**Films with (11-20) faces: ionisation energy, minimum direct gap and mean nearest-neighbour distance**

The following table gives calculated values for the ionisation energy, minimum direct gap and mean nearest-neighbour distance of 11 films with (11-20) faces. All values come from PBEsol calculations performed in the unnamed code.

```
crystal               crystal structure                     film  ionisation energy (eV)  minimum direct gap (eV)  mean nearest-neighbour distance (Å)
SrMg2As2(11-20)                   P-3m1                    8.8 Å                   4.282                     1.20                                2.715
KBiS2(11-20)                       R-3m                    8.2 Å                   4.479                     2.05                                2.710
ZnHg4Te4Se(11-20)                   R3m                    6.7 Å                   5.034                     0.85                                2.672
Mg2Zn3TeSe4(11-20)                  R3m                    8.2 Å                   5.789                     2.06                                2.459
Mg2BrCl3(11-20)                   P-6m2                    4.3 Å                   7.044                     3.66                                2.434
ZnCdSeS(11-20)                      R3m                    4.0 Å                   5.936                     2.25                                2.367
Zn7Al7Sb2P5S7(11-20)                  –  13 Å, Sb at the surface                   5.489                     1.65                                2.315
Zn2BeSe2S(11-20)                   P3m1                    5.7 Å                   5.919                     2.21                                2.234
Ga4Sb2AsN(11-20)                      –    8 Å, N at the surface                   4.640                     0.29                                2.229
K2PtC2(11-20)                     P-3m1                    7.6 Å                   2.702                     0.34                                2.022
B2PN(11-20)                        P3m1                    8.6 Å                   4.721                     0.87                                1.626
```

- The ionisation energy ranges from 2.702 eV for K2PtC2(11-20) to 7.044 eV for Mg2BrCl3(11-20).
- As a rule, those crystals whose minimum direct gap is larger also have an ionisation energy that is higher.
- An exception is KBiS2(11-20) compared with ZnHg4Te4Se(11-20). Its minimum direct gap is larger: 2.05 eV versus 0.85 eV. Its ionisation energy is lower: 4.479 eV versus 5.034 eV.